Below are work function and mean nearest-neighbour distance for 10 films that contain vanadium. All numbers come from our own PBEsol calculations in CP2K.

```
crystal      crystal structure                     film  work function (eV)  mean nearest-neighbour distance (Å)
VSn2(010)                 Fddd                    7.1 Å               4.255                               2.6835
V3W2(110)                    –   11 Å, W at the surface               5.232                               2.5622
TaNbV3(110)                  –   8 Å, Nb at the surface               4.125                               2.5031
TiTaV3(110)                  –   8 Å, Ti at the surface               3.814                               2.4889
TaV4(110)                    –    8 Å, V at the surface               4.321                               2.3940
V3Mn2(110)                   –  11 Å, Mn at the surface               3.700                               2.3406
VP(10-10)            NiAs type                    8.0 Å               5.024                               2.3266
TaV2B3(001)                  –   9 Å, Ta at the surface               3.947                               1.9979
V2WB3(001)                   –    9 Å, W at the surface               4.501                               1.9938
VB(001)                      –    9 Å, V at the surface               4.102                               1.9674
```

In this table the work function and the mean nearest-neighbour distance show no clear relation. The work function is largest for V3W2(110) (5.232 eV) and smallest for V3Mn2(110) (3.700 eV).